A look at mean nearest-neighbour distance and band gap in crystals of three elements

Here are 15 crystals of three elements, with their mean nearest-neighbour distance and band gap as calculated with TPSS using VASP 6.6.1. Of all the numbers in the table, only the mean atomic mass is fixed by the formula instead of calculated.

```
crystal     structure  mean nearest-neighbour distance (Å)  band gap (eV)  mean atomic mass (u)
Nb6InCd          Pm-3                               2.7229           0.00                 98.08
BaGeF6           R-3m                               1.9464           6.15                 40.49
TiSiC2           P3m1                               1.9195           0.99                 24.99
MgZnSn   half-Heusler                               2.7679           0.00                 69.46
GaInN2         P4/mmm                               2.2516           0.00                 53.14
WSiO4         P-42_1m                               1.8071           0.17                 45.99
Ga3B2N5         I-4m2                               1.7671           2.74                 30.08
HfWO5          Pmn2_1                               1.9035           0.93                 63.19
Zr3HfO8         I-42m                               2.0832           4.24                 48.35
YAlO3        P6_3/mmc                               1.9376           3.68                 32.78
Ge2SeS           R-3m                               2.7181           0.00                 64.07
TaMoN2           Pmm2                               2.2030           0.00                 76.23
Y4P2Se3         P-6m2                               2.8136           0.00                 72.72
GaInAs2           R3m                               2.5232           0.00                 83.60
In6SbP5          P3m1                               2.5988           0.00                 80.46
```

Looking at mean nearest-neighbour distance alone, Y4P2Se3 leads with 2.8136 Å, and Ga3B2N5 trails with 1.7671 Å. Where the mean nearest-neighbour distance is larger, the mean atomic mass is mostly higher too. MgZnSn and GaInAs2 go against this tendency. MgZnSn has the larger mean nearest-neighbour distance (2.7679 Å against 2.5232 Å), yet its mean atomic mass is lower than that of GaInAs2: 69.46 u compared with 83.60 u. TiSiC2 and HfWO5 have nearly the same mean nearest-neighbour distance, 1.9195 Å and 1.9035 Å, but clearly different mean atomic masses: 24.99 u and 63.19 u.